This table lists 8 crystals that contain oxygen with their volume per atom and minimum direct gap. All values were calculated with WC in SIESTA.

| crystal | structure | volume per atom (Å³) | minimum direct gap (eV) |
|---|---|---|---|
| HfWO5 | Pmm2 | 14.108 | 0.19 |
| ZnCdGeO4 | Imma | 11.821 | 0.49 |
| NaCuO | P4/mmm | 13.887 | 1.26 |
| K5AuI2O2 | Pbam | 27.286 | 2.09 |
| LuTaO4 | P-4m2 | 11.047 | 2.60 |
| ScAl2InO6 | Cm | 10.717 | 3.02 |
| Sr3V2O8 | R-3m | 13.917 | 3.75 |
| ZrO2 | I4/m | 14.243 | 4.18 |

Sorting the entries by minimum direct gap does not put them in any recognisable order of volume per atom. At the top end of the volume per atom range stands K5AuI2O2 with 27.286 Å³. The bottom end is ScAl2InO6 with 10.717 Å³.